For this report I calculated the ionisation energy and band gap of 15 films that contain phosphorus, using PBE0@PBE in GPAW, and the results are gathered in the table below. The crystal structures had already been relaxed with PBE before these calculations were done.

| crystal | crystal structure | film | ionisation energy (eV) | band gap (eV) |
|---|---|---|---|---|
| Ga5AsP4(010) | Cm | 5.9 Å | 6.07 | 1.8 |
| GaAlP2(11-20) | P3m1 | 3.9 Å | 6.74 | 3.6 |
| Ga3As2P(100) | Imm2 | 6.0 Å | 5.90 | 1.7 |
| GaP(110) | zinc blende | 5.8 Å | 6.19 | 1.8 |
| Si2P2O(010) | Cmc2_1 | 6.4 Å | 6.17 | 2.5 |
| AlGa4P5(100) | Imm2 | 5.8 Å | 6.27 | 1.8 |
| Na3PSe4(001) | P-42_1c | 11.2 Å | 6.49 | 3.2 |
| Al3As2P(11-20) | P3m1 | 4.0 Å | 6.57 | 3.5 |
| Ga3In2P5(100) | Imm2 | 8.0 Å | 6.09 | 2.7 |
| AlGa2P3(010) | Imm2 | 17.5 Å | 6.28 | 2.5 |
| Al3Ga2As2P3(100) | Imm2 | 7.9 Å | 6.23 | 2.6 |
| AlP(10-10) | wurtzite | 10.1 Å | 6.53 | 3.3 |
| AlIn2As2P(010) | Cm | 4.2 Å | 6.16 | 3.2 |
| AlIn2AsP2(11-20) | P3m1 | 6.2 Å | 6.06 | 1.9 |
| Al3BP4(010) | Cm | 7.4 Å | 6.36 | 3.0 |

- GaAlP2(11-20) comes out with the highest ionisation energy in the table, 6.74 eV, whilst Ga3As2P(100) has the lowest ionisation energy, 5.90 eV.
- Broadly speaking, the ionisation energy and the band gap rise together, though there are some exceptions.
- AlGa4P5(100) goes against this. Its ionisation energy is higher than that of Ga3In2P5(100) (6.27 eV against 6.09 eV), yet its band gap is smaller (1.8 eV against 2.7 eV).
- The 3 crystals that contain indium have a mean ionisation energy of 6.10 eV, whereas the others have a mean of 6.32 eV.